Listed below are the work function and density of states near the Fermi level of 15 films with (001) faces, each computed at the r2SCAN level with VASP 6.6.1. Prior to these calculations, the structures were relaxed with LDA.

| crystal | crystal structure | film | work function (eV) | DOS within 0.2 eV of the Fermi level (states/eV per atom) |
|---|---|---|---|---|
| Ba2IrO4(001) | I4/mmm | 13.1 Å | 2.1 | 0.47 |
| TiN(001) | rock salt | 8.3 Å | 2.6 | 0.50 |
| Ti3O5(001) | Cmcm | 14.6 Å | 3.0 | 0.45 |
| TaNb2CN2(001) | Immm | 14.0 Å | 3.3 | 0.43 |
| ZrHf2C3(001) | Immm | 4.9 Å | 3.6 | 0.44 |
| MoO2(001) | P4_2/mnm | 6.7 Å | 3.8 | 0.19 |
| Ti2Ag(001) | I4/mmm | 17.8 Å | 3.9 | 1.15 |
| Ag(001) | fcc | 4.0 Å | 4.4 | 0.30 |
| RhSn(001) | P2_13 | 7.6 Å | 4.5 | 0.56 |
| TiSi2(001) | Cmcm | 8.8 Å | 4.6 | 0.30 |
| VNi2(001) | Immm | 14.8 Å | 5.0 | 1.02 |
| PdAs2(001) | Pa-3 | 8.9 Å | 5.0 | 0.38 |
| RhRu2(001) | C2/c | 8.5 Å | 5.1 | 1.12 |
| Co3Ni2Si10(001) | C2/m | 8.0 Å | 5.2 | 0.47 |
| SeS(001) | P4/mmm | 11.0 Å | 5.4 | 0.41 |

Of the crystals in the table, Ti2Ag(001) had the highest density of states near the Fermi level (1.15 states/eV per atom) and MoO2(001) the lowest density of states near the Fermi level (0.19 states/eV per atom). No clear relation between the work function and the density of states near the Fermi level was found in this table. Although the work function of RhRu2(001) (5.1 eV) was close to that of Co3Ni2Si10(001) (5.2 eV), the density of states near the Fermi level differed markedly, at 1.12 states/eV per atom against 0.47 states/eV per atom.